## Calculated band gaps for crystals that contain fluorine

This page collects the band gaps of 13 crystals that contain fluorine, as calculated with WC in FLEUR. The geometries used here come from an earlier relaxation with PBE. The mean atomic mass was worked out from the formula of each crystal, not from the calculations.

| crystal | band gap (eV) | mean atomic mass (u) |
|---|---|---|
| MgF2 (fluorite) | 6.1 | 21 |
| AlF3 (R-3c) | 7.6 | 21 |
| CaMgF4 (P4/mmm) | 6.1 | 23 |
| AlGaF6 (R-3) | 5.7 | 26 |
| CaZnF4 (P4/mmm) | 4.0 | 30 |
| YF3 (Pnma) | 7.5 | 36 |
| CsKGaAgF6 (F-43m) | 2.4 | 46 |
| CdF2 (fluorite) | 2.8 | 50 |
| Cs2CuPdF6 (Fm-3m) | 0.0 | 55 |
| Cs2GaAgF6 (Fm-3m) | 2.5 | 56 |
| BaF2 (fluorite) | 6.8 | 58 |
| Cs2AuPdF6 (Fm-3m) | 0.0 | 68 |
| In2F (CdI2 type) | 0.0 | 83 |

The mean band gap is 1.2 eV for the 4 crystals that contain caesium and 5.2 eV for all the others. A higher mean atomic mass tends to go with a smaller band gap, although not in every case. One exception is BaF2 against CaZnF4: BaF2 has the higher mean atomic mass (58 u against 30 u), yet its band gap is larger, at 6.8 eV compared with 4.0 eV.